# Properties of point defects in crystals that contain scandium: defect formation energy, maximum shift of a host atom and outward shift of the neighbours

Calculated values of defect formation energy, maximum shift of a host atom and outward shift of the neighbours are given below for 6 point defects in crystals that contain scandium. All calculations were performed with MACE-MPA-0 in MACE.

```
crystal     crystal structure                                      defect  defect formation energy (eV)  max. shift of a host atom (Å)  mean outward shift of neighbours (Å)
ScTaC2                   R-3m                Sc vacancy, cell of 27 atoms                           6.3                           0.08                                 0.082
ScAl3Ga4N8                 Pm   N vacancy (site 1 of 8), cell of 31 atoms                           2.8                           0.18                                -0.128
Ba2ScTaO6              P4/mmm  O vacancy (next to 2 Sc), cell of 29 atoms                           5.4                           0.20                                 0.135
Sc2SO2               P6_3/mmc                Sc vacancy, cell of 29 atoms                           8.6                           0.28                                 0.252
ScSn3                P6_3/mmc         Sc-on-Sn antisite, cell of 24 atoms                          -1.6                           0.37                                -0.041
LuScSi2O7                  C2   O vacancy (site 2 of 4), cell of 32 atoms                           6.4                           0.72                                -0.028
```

Crystals with a higher defect formation energy mostly have a larger outward shift of the neighbours as well. An exception is seen for the O vacancy in LuScSi2O7 and the O vacancy in Ba2ScTaO6: the O vacancy in LuScSi2O7 has the higher defect formation energy of the two (6.4 eV against 5.4 eV), yet its outward shift of the neighbours is smaller (-0.028 Å against 0.135 Å). Neutral defects are assumed throughout, with energies for atoms exchanged with the pure elements.